### Films that contain tin: electron affinity and ionisation energy

Below are 12 films that contain tin with their electron affinity and ionisation energy, all calculated with PBE using Quantum ESPRESSO 7.5. The structures had been relaxed beforehand with a different method, PBEsol.

<table>
<tr><th>crystal</th><th>crystal structure</th><th>film</th><th>electron affinity (eV)</th><th>ionisation energy (eV)</th></tr>
<tr><td>PbSnS2(110)</td><td>P4/mmm</td><td>14.6 Å</td><td>3.520</td><td>3.550</td></tr>
<tr><td>GeSn(110)</td><td>zinc blende</td><td>10.8 Å, H-capped</td><td>3.912</td><td>4.426</td></tr>
<tr><td>Si3GeSn2(100)</td><td>I-4m2</td><td>8.3 Å, H-capped</td><td>3.613</td><td>4.498</td></tr>
<tr><td>Si5Sn(11-20)</td><td>P3m1</td><td>5.9 Å, H-capped</td><td>3.364</td><td>4.838</td></tr>
<tr><td>ZnSnAs2(110)</td><td>I-42d</td><td>6.2 Å</td><td>4.829</td><td>4.869</td></tr>
<tr><td>Sn2IF3(110)</td><td>Cmcm</td><td>12.2 Å</td><td>2.610</td><td>5.315</td></tr>
<tr><td>Ti3Sn3Te2S10(110)</td><td>–</td><td>8 Å, Te at the surface</td><td>5.436</td><td>5.539</td></tr>
<tr><td>Cs2SnI6(111)</td><td>Fm-3m</td><td>20.0 Å</td><td>5.415</td><td>5.563</td></tr>
<tr><td>Sn3Se2O4(001)</td><td>–</td><td>8 Å, Se at the surface</td><td>5.230</td><td>5.898</td></tr>
<tr><td>Mg2SiSnO6(100)</td><td>–</td><td>10 Å, Sn at the surface</td><td>4.022</td><td>6.487</td></tr>
<tr><td>SnO2(0001)</td><td>P3_121</td><td>8.3 Å</td><td>5.488</td><td>7.361</td></tr>
<tr><td>GeSnO4(010)</td><td>Cmmm</td><td>6.6 Å</td><td>6.290</td><td>7.672</td></tr>
</table>

The electron affinity ranges from 2.610 eV for Sn2IF3(110) to 6.290 eV for GeSnO4(010). Where the electron affinity is larger, the ionisation energy tends to be higher as well. The tendency does not hold for GeSn(110) against Sn2IF3(110). With an electron affinity of 3.912 eV against 2.610 eV, GeSn(110) still has an ionisation energy of 4.426 eV, which is lower than the 5.315 eV of Sn2IF3(110). Cs2SnI6(111) and SnO2(0001) have nearly the same electron affinity (5.415 eV and 5.488 eV), but their ionisation energy differs clearly: 5.563 eV against 7.361 eV. For the 4 crystals that contain oxygen, the mean electron affinity is 5.258 eV. For the rest it is 4.087 eV.